For 8 crystals of space group C2/m that contain germanium, the density, mean nearest-neighbour distance and formation energy were calculated with MACE-MPA-0, using MACE, and are listed below. Unlike the other columns, the mean atomic mass comes directly from the formula.

| crystal | mean atomic mass (u) | density (g/cm³) | mean nearest-neighbour distance (Å) | formation energy (eV/atom) |
|---|---|---|---|---|
| Ge4TeSeS2 | 70.2 | 5.19 | 2.73 | -0.1573 |
| CoGe | 65.8 | 8.26 | 2.39 | -0.2200 |
| Co2SiGe | 54.6 | 7.18 | 2.34 | -0.3519 |
| GeSn3O8 | 46.4 | 6.53 | 1.99 | -1.7906 |
| In2Ge2O7 | 44.3 | 5.45 | 1.84 | -1.7923 |
| Si2Ge | 42.9 | 3.35 | 2.38 | 0.0155 |
| ZrGeO4 | 38.0 | 4.68 | 1.86 | -2.5933 |
| Si4Ge | 37.0 | 2.93 | 2.37 | 0.0041 |

The formation energy is highest for Si2Ge, at 0.0155 eV/atom, and lowest for ZrGeO4, at -2.5933 eV/atom. In most cases, a higher formation energy goes with a larger mean nearest-neighbour distance.

Si2Ge and Ge4TeSeS2 depart from this tendency. The formation energy of Si2Ge is higher (0.0155 eV/atom against -0.1573 eV/atom), but its mean nearest-neighbour distance is smaller (2.38 Å against 2.73 Å). For the 3 crystals that contain oxygen, the mean formation energy is -2.0587 eV/atom. The remaining entries average -0.1419 eV/atom.